Table of band gaps: crystals that contain potassium

Listed here are the band gaps of 11 crystals that contain potassium, as obtained from PBE0 calculations run in VASP 6.6.1. All structures come from a preceding relaxation carried out with PBE. The mean atomic mass is given by the formula of each crystal and was not computed.

| crystal | mean atomic mass (u) | band gap (eV) |
|---|---|---|
| K2NaScF6 (Fm-3m) | 26.0 | 9.6 |
| KAsF6 (R-3) | 28.5 | 8.0 |
| K2TiF6 (P-3m1) | 26.7 | 7.7 |
| KTiTlF6 (P3m1) | 45.0 | 5.9 |
| KTlCl2 (P-3m1) | 78.6 | 5.4 |
| KTlBr2 (P-3m1) | 100.8 | 4.8 |
| K2SnCl6 (P4/mnc) | 45.5 | 4.7 |
| KTlI2 (P-3m1) | 124.3 | 4.4 |
| KBa2PCl2 (P-6m2) | 69.3 | 2.7 |
| K2CuBiBr6 (Fm-3m) | 83.0 | 2.5 |
| K2CuAs (Cmcm) | 54.2 | 2.4 |

If one sorts the crystals by mean atomic mass, the band gap mostly moves the other way: a higher mean atomic mass tends to come with a smaller band gap. Compare KTlBr2 with K2CuAs. The mean atomic mass of KTlBr2 is higher (100.8 u against 54.2 u), while its band gap is larger (4.8 eV against 2.4 eV), contrary to the tendency.

Averaged over the 4 crystals that contain fluorine, the band gap is 7.8 eV. The remaining crystals give a mean of 3.8 eV. The series KTlCl2 5.4 eV, KTlBr2 4.8 eV, KTlI2 4.4 eV replaces one element by the next heavier member of its group each time. The band gap drops with every replacement. Whether each of these crystals can be made is not something these calculations answer. Some of them exist only on paper.